# Shear modulus, mean nearest-neighbour distance, minimum optical phonon frequency and maximum zone-centre phonon frequency without LO shift, crystals of space group P4/mmm

Listed here are 15 crystals of space group P4/mmm and their shear modulus, mean nearest-neighbour distance, minimum optical phonon frequency and maximum zone-centre phonon frequency without LO shift, each value calculated by UPET with PET-OMat-S.

```
crystal	shear modulus (GPa)	mean nearest-neighbour distance (Å)	min. optical phonon at Γ (cm⁻¹)	max. phonon at Γ, no LO shift (cm⁻¹)
Zn2Ge2Te3Se	27.59	2.7752	-100.81	163.86
NiCu2Ag	47.22	2.6269	121.85	231.85
ZnPt6Sn	52.53	2.7929	44.53	179.24
Fe2Co5Ni	59.33	2.4786	61.92	273.60
Mn2PdIr	61.97	2.6619	116.56	254.04
Ta2Al5Rh	63.46	2.7202	67.78	336.48
Nb3AlRu2	66.11	2.7678	83.83	288.91
Fe3Co4Pt	69.87	2.4497	73.79	292.44
Mn6ZnGeC2	74.09	2.0553	114.05	704.99
Mn6AlAuC2	76.14	2.0869	98.11	671.25
Co2NiPd	82.41	2.5157	117.95	235.61
Fe4CoNi5	85.71	2.4904	67.57	282.79
K2TaBiO6	90.67	2.2059	-181.67	683.53
Ti2NbRu3	90.81	2.6728	104.92	325.87
Al3CuRu2	92.85	2.5653	114.06	383.19
```

On the whole, shear modulus follows maximum zone-centre phonon frequency without LO shift: the higher the maximum zone-centre phonon frequency without LO shift, the higher the shear modulus, with exceptions. Ta2Al5Rh and Co2NiPd go against this: Ta2Al5Rh has the higher maximum zone-centre phonon frequency without LO shift (336.48 cm⁻¹ against 235.61 cm⁻¹) but the lower shear modulus (63.46 GPa against 82.41 GPa). With maximum zone-centre phonon frequency without LO shift at 231.85 cm⁻¹ for NiCu2Ag and 235.61 cm⁻¹ for Co2NiPd, shear modulus still separates them: 47.22 GPa and 82.41 GPa. Shear modulus averages 51.40 GPa over the 3 crystals that contain zinc and 73.88 GPa over the remaining ones. Of all entries, Al3CuRu2 has the highest shear modulus, 92.85 GPa, and Zn2Ge2Te3Se the lowest shear modulus, 27.59 GPa. Negative frequencies in the table stand for imaginary modes, so the structure is not stable in this form.